Here are the density of states near the Fermi level, mean nearest-neighbour distance, density and formation energy of 12 crystals of space group P-6m2, as obtained from rVV10 calculations with the unnamed plane-wave code.

| crystal | DOS within 0.2 eV of the Fermi level (states/eV per atom) | mean nearest-neighbour distance (Å) | density (g/cm³) | formation energy (eV/atom) |
|---|---|---|---|---|
| B3SbN4 | 0.3 | 1.74 | 3.7 | 1.12 |
| InB3N4 | 0.1 | 1.72 | 3.3 | 0.83 |
| ReSbBr | 1.0 | 2.75 | 9.2 | 0.48 |
| ReBrN | 0.6 | 2.39 | 10.4 | 0.48 |
| ReAsBr | 1.0 | 2.65 | 9.3 | 0.34 |
| RePBr | 0.9 | 2.57 | 8.6 | 0.27 |
| ReMoTe4 | 0.6 | 2.75 | 8.2 | 0.05 |
| MoPBr | 1.1 | 2.58 | 5.8 | −0.06 |
| CdSnTe2 | 0.4 | 2.91 | 4.9 | −0.13 |
| GaAgSeS | 0.5 | 2.45 | 4.7 | −0.14 |
| TaSnS4 | 0.6 | 2.57 | 5.5 | −0.64 |
| TaMoS4 | 0.4 | 2.47 | 5.8 | −1.05 |

The extremes of the density are ReBrN at 10.4 g/cm³ and InB3N4 at 3.3 g/cm³. There is a tendency for the density to be higher where the density of states near the Fermi level is higher.

MoPBr and ReBrN go against this: the density of states near the Fermi level of MoPBr is higher (1.1 states/eV per atom against 0.6 states/eV per atom), yet its density is lower (5.8 g/cm³ against 10.4 g/cm³). Of these crystals, 5 contain rhenium. Their mean density is 9.1 g/cm³, while the others have a mean of 4.8 g/cm³.